The table below lists the surface energy, work function and density of states near the Fermi level of 6 films that contain iridium, as I calculated them with LDA in SIESTA.

```
crystal       crystal structure    film  surface energy (J/m²)  work function (eV)  DOS within 0.2 eV of the Fermi level (states/eV per atom)
NiIrSi2(100)             Pmn2_1   3.5 Å                  2.403               4.668                                                       0.71
IrWO4(010)                 Cmmm   6.7 Å                  1.612               5.353                                                       0.82
Ir5Ru(010)                 C2/m  12.1 Å                  4.089               4.641                                                       1.15
Ba2IrO4(001)             I4/mmm  13.1 Å                  0.670               1.893                                                       0.49
Pd3Ir(010)               P2_1/m   3.9 Å                  2.587               5.417                                                       1.55
ZrIr3(111)           Cu3Au type   6.9 Å                  3.148               4.851                                                       1.16
```

The surface energy tends to grow with the density of states near the Fermi level, with some exceptions. I note Pd3Ir(010) and Ir5Ru(010) as one departure from the rule. The density of states near the Fermi level of Pd3Ir(010) (1.55 states/eV per atom) is higher than that of Ir5Ru(010) (1.15 states/eV per atom), and still its surface energy, 2.587 J/m², is lower than 4.089 J/m². In this table the highest density of states near the Fermi level belongs to Pd3Ir(010), with 1.55 states/eV per atom, and the lowest density of states near the Fermi level to Ba2IrO4(001), with 0.49 states/eV per atom.